Below are the mean nearest-neighbour distance, Young's modulus and Debye temperature of 10 crystals of space group P-4m2. All values were calculated with SevenNet-0 using SevenNet.

| crystal | mean nearest-neighbour distance (Å) | Young's modulus (GPa) | elastic Debye temperature (K) |
|---|---|---|---|
| NbV5Pt2 | 2.401 | 149 | 311.0 |
| NbPt2Mo5 | 2.573 | 145 | 272.4 |
| ZnCdO2 | 2.072 | 77 | 296.0 |
| GaInP2 | 2.447 | 74 | 295.2 |
| Al2SbP | 2.468 | 66 | 305.2 |
| Zr2HfTiSe8 | 2.732 | 51 | 200.9 |
| LaCeCd3Pb3 | 3.398 | 45 | 147.9 |
| MgCdSe2 | 2.624 | 43 | 210.3 |
| Cd2TeSe | 2.749 | 27 | 140.7 |
| CuPTe2 | 2.601 | 17 | 117.6 |

Debye temperature and Young's modulus tend to rise together here: a higher Young's modulus mostly comes with a higher Debye temperature. Against the tendency, NbPt2Mo5 has a higher Young's modulus than Al2SbP (145 GPa against 66 GPa) and still a Debye temperature that is lower, 272.4 K against 305.2 K. Young's modulus ranges from 17 GPa for CuPTe2 to 149 GPa for NbV5Pt2.